**Calculated density and bulk modulus of crystals of space group Cmcm**

The table lists 13 crystals of space group Cmcm with their density and bulk modulus. All values were calculated with PET-OMat-S in UPET 0.3.1.

```
crystal   density (g/cm³)  bulk modulus (GPa)
NiMoO4                4.6                65.0
BaNiSeO               5.6                47.0
Li2In                 3.8                27.8
Fe3B                  7.6               167.1
BaCoSeO               5.6                47.0
LaGa2Co               7.1                77.7
K2NiAs2               3.5                19.8
Na2NiAs2              4.0                31.1
Li2NiAs2              4.4                49.1
MgMn2Se3              5.0                44.4
V3AsP2                5.7               152.4
TaSbO5                4.8               102.1
TiAlAg2               7.1               104.4
```

The density and the bulk modulus tend to rise together. A higher density usually comes with a higher bulk modulus. MgMn2Se3 and Li2NiAs2 break the tendency. With 5.0 g/cm³, MgMn2Se3 has a higher density than Li2NiAs2, which has 4.4 g/cm³. Yet the bulk modulus of MgMn2Se3, 44.4 GPa, is lower than that of Li2NiAs2, 49.1 GPa. Fe3B has the highest bulk modulus in the table, 167.1 GPa. K2NiAs2 has the lowest, 19.8 GPa. Of the crystals in the table, 5 contain nickel. They average 42.4 GPa in bulk modulus. The remaining crystals average 90.4 GPa.